### A table of substitution energy and change in volume per atom for yttrium-doped crystals that contain oxygen

This table gathers calculated values of substitution energy and change in volume per atom for 9 yttrium-doped crystals that contain oxygen. The calculations used PBE and were run in the unnamed code.

\begin{tabular}{lrrrr}
\hline
crystal & crystal structure & defect & substitution energy (eV) & change in volume (\%) \\
\hline
Mg2Zn5O7 & R3m & Y-doped, cell of 42 atoms & -0.56 & 2.837 \\
Zn3CdO4 & Cm & Y-doped, cell of 32 atoms & -4.24 & 2.760 \\
Ba2NbRuO6 & Fm-3m & Y-doped, cell of 40 atoms & -0.09 & -0.375 \\
BaSb2O6 & P-31m & Y-doped, cell of 54 atoms & 0.83 & -2.759 \\
ScAl2InO6 & R3 & Y-doped, cell of 40 atoms & 0.04 & 0.623 \\
La2Ti2O7 & Cmc2\_1 & Y-doped, cell of 44 atoms & -0.16 & -1.210 \\
ZrHf3O8 & Amm2 & Y-doped, cell of 24 atoms & 2.10 & 2.172 \\
Zr3HfO8 & Pmm2 & Y-doped, cell of 48 atoms & 2.18 & 0.968 \\
SrCu2O3 & Pmmn & Y-doped, cell of 48 atoms & -1.65 & -1.442 \\
\hline
\end{tabular}

The substitution energy is highest for Y-doped Zr3HfO8 (2.18 eV) and lowest for Y-doped Zn3CdO4 (-4.24 eV). In this table, the substitution energy and the change in volume per atom show no clear relation.

We consider neutral defects only, and their energies assume atoms are exchanged with the pure elements.